### Change in volume per atom and distance to the site's neighbours of point defects in crystals that contain hafnium

The table below lists the change in volume per atom and distance to the site's neighbours of 14 point defects in crystals that contain hafnium, as calculated with MACE-MPA-0 in MACE 0.3.16.

```
crystal     crystal structure                                            defect  change in volume (%)  mean distance to neighbours (Å)
Zr2HfSiO8                Cmmm                         V-doped, cell of 48 atoms                 -1.11                             2.01
HfSnO4                   Cmmm  12.5% N, −0.8% biaxial strain in the (010) plane                  0.72                             2.03
Ba2HfTaO6              P4/mmm                                           16.7% N                  0.89                             2.12
Zr3HfO8                  Pmm2                        Sc-doped, cell of 24 atoms                  0.98                             2.12
HfO2                   Pca2_1                                          12.5% Zr                  0.67                             2.18
ZrHfO4                  I-4m2                                              5% F                  0.45                             2.26
Hf3TaC4                P4/mmm                        Zr-doped, cell of 32 atoms                  1.14                             2.34
Hf3CN2                   P2/m                                           12.5% O                  0.31                             2.35
Zr2Hf2NbN5                R3m                         O-doped, cell of 40 atoms                  0.67                             2.39
Hf2Ti2CN3              P4/mmm                         S-doped, cell of 32 atoms                  2.81                             2.41
HfCo2Si2               I4/mmm                                            10% In                  3.14                             2.47
Sr2Hf3O8                 C2/m                         P-doped, cell of 26 atoms                  3.09                             2.58
Hf5Ge3               P6_3/mcm                                          8.33% Al                  0.42                             2.92
ZrHf                  WC type                                          8.33% Ta                 -0.97                             3.15
```

In this set, the distance to the site's neighbours is largest for ZrHf with 8.33% Ta and smallest for V-doped Zr2HfSiO8, with values of 3.15 Å and 2.01 Å. The values of the distance to the site's neighbours and of the change in volume per atom show no evident relation to each other in this table. For O-doped Zr2Hf2NbN5 and S-doped Hf2Ti2CN3, the distance to the site's neighbours is almost equal (2.39 Å and 2.41 Å), while the change in volume per atom is clearly not (0.67 % and 2.81 %).